## Computed minimum direct gap and volume per atom, crystals that contain zinc

Given: the minimum direct gap and volume per atom of 9 crystals that contain zinc, as calculated with WC in SIESTA. The mean atomic mass needs no calculation of the crystal. The formula gives it.

```
crystal,structure,minimum direct gap (eV),mean atomic mass (u),volume per atom (Å³)
ZnCd5Te6,R3,0.8,116,33.376
Mg2Zn3CdSe6,P3m1,1.2,69,25.101
Zn4HgSe2S3,Cm,0.2,72,21.970
HgZnTe2,R3m,0.3,130,30.812
Mg5ZnS6,C2/m,2.2,32,17.466
MgZnO2,P3m1,1.8,30,11.931
Zn2GaIn3O8,R-3m,1.4,48,12.335
Mg3Zn3Cd2O8,Cm,0.6,39,13.024
Li2ZnCdP2,R3m,1.0,42,17.135
```

Crystals with a higher mean atomic mass mostly have a larger volume per atom. Zn2GaIn3O8 breaks this tendency: its mean atomic mass is higher than that of Mg5ZnS6 (48 u against 32 u), yet its volume per atom is smaller (12.335 Å³ against 17.466 Å³). For the 3 crystals that contain oxygen, the mean volume per atom is 12.430 Å³. For the rest it is 24.310 Å³. ZnCd5Te6 has the largest volume per atom in the table, 33.376 Å³. MgZnO2 has the smallest volume per atom, 11.931 Å³.